Listed are 10 films with (010) faces with their work function, mean nearest-neighbour distance and surface energy, as calculated with PBEsol in the unnamed code.

```
crystal          crystal structure    film  work function (eV)  mean nearest-neighbour distance (Å)  surface energy (J/m²)
Ta3CN2(010)                     Cm   7.4 Å               4.457                                2.121                   3.26
Cu2GeTe3(010)                 Imm2  18.8 Å               4.609                                2.521                   0.37
TaWMoP3(010)                  Amm2   4.9 Å               4.606                                2.442                   2.58
NiAsP(010)                  Pca2_1   5.6 Å               4.611                                2.189                   0.92
Sc2Pt3Si2(010)                Pbam  13.0 Å               3.712                                2.523                   2.03
NiPtGe2(010)                P2_1/c   5.9 Å               4.774                                2.372                   1.17
Ta3WMo2(010)                  Amm2   6.4 Å               4.048                                2.570                   3.68
Sc4AlGaN6(010)                C2/m   4.6 Å               3.233                                2.091                   3.10
NiPtSi2(010)                Pmc2_1  17.3 Å               4.772                                2.315                   2.33
HfTa2Nb2C5(010)               Imm2   6.7 Å               3.490                                2.164                   1.76
```

Ta3WMo2(010) has the largest mean nearest-neighbour distance in the table, 2.570 Å. The smallest mean nearest-neighbour distance, 2.091 Å, belongs to Sc4AlGaN6(010). In this set, the work function does not follow the mean nearest-neighbour distance in any clear way.